# Density and volume per atom for a set of crystals of space group R3m

The table below lists the density and volume per atom of 9 crystals of space group R3m. I calculated all values with optB88-vdW in CP2K.

| crystal | density (g/cm³) | volume per atom (Å³) |
|---|---|---|
| KYI2F2 | 4.2 | 27.702 |
| NaYI2F2 | 4.2 | 26.382 |
| WSiC2 | 8.3 | 11.767 |
| Hf2Si3C5 | 6.6 | 12.691 |
| InSnPBr | 5.0 | 28.369 |
| Zr2NbMoC4 | 7.3 | 11.864 |
| LiYI2F2 | 4.1 | 25.943 |
| ZnInAsSe | 5.1 | 27.096 |
| HfSeS | 6.8 | 23.736 |

No crystal in the table has a density above that of WSiC2 (8.3 g/cm³) or below that of LiYI2F2 (4.1 g/cm³). In most cases, the crystals whose density is higher are those whose volume per atom is smaller. There are exceptions, such as InSnPBr and LiYI2F2: InSnPBr has the higher density (5.0 g/cm³ against 4.1 g/cm³), yet its volume per atom is larger (28.369 Å³ against 25.943 Å³). I find InSnPBr denser than LiYI2F2, although InSnPBr has the larger volume per atom. The explanation is the mean atomic mass, 86.1 u for InSnPBr and 64.6 u for LiYI2F2. With density being mass over volume per atom, nothing else is needed. Among the 3 crystals that contain carbon, the density averages 7.4 g/cm³. The remaining crystals average 4.9 g/cm³.